Calculations with PBE in CP2K yield the mean nearest-neighbour distance and density of states near the Fermi level of the 14 films with (0001) faces in the table.

```
crystal       crystal structure                     film  mean nearest-neighbour distance (Å)  DOS within 0.2 eV of the Fermi level (states/eV per atom)
CrW4(0001)                 R-3m                   13.5 Å                                2.611                                                       0.71
Bi(0001)                      –   8 Å, Bi at the surface                                3.097                                                       0.09
LiAg(0001)                    –  10 Å, Ag at the surface                                2.725                                                       0.36
Te5S2(0001)                   –   14 Å, S at the surface                                2.600                                                       0.33
Al2In(0001)                   –   8 Å, Al at the surface                                3.088                                                       0.49
TaSiGe(0001)             P3_212                    4.4 Å                                2.547                                                       0.52
NbSi2(0001)              P6_422                   13.2 Å                                2.586                                                       0.68
Ru(0001)                    hcp                    6.4 Å                                2.607                                                       0.95
TaGe2(0001)              P6_222                   11.2 Å                                2.615                                                       0.69
Al3Ni2(0001)              P-3m1                    4.9 Å                                2.444                                                       0.33
Cu3Sn(0001)                   –   8 Å, Sn at the surface                                2.654                                                       0.32
NiSi2(0001)           CdI2 type                   10.6 Å                                2.399                                                       0.49
TaAlSi(0001)                  –   9 Å, Al at the surface                                2.610                                                       0.53
Sc3Cd(0001)            P6_3/mmc                   10.4 Å                                3.124                                                       1.82
```

In this table, the mean nearest-neighbour distance and the density of states near the Fermi level show no clear connection. Bi(0001) and Sc3Cd(0001) have nearly the same mean nearest-neighbour distance, 3.097 Å and 3.124 Å, but clearly different values of density of states near the Fermi level, 0.09 states/eV per atom and 1.82 states/eV per atom.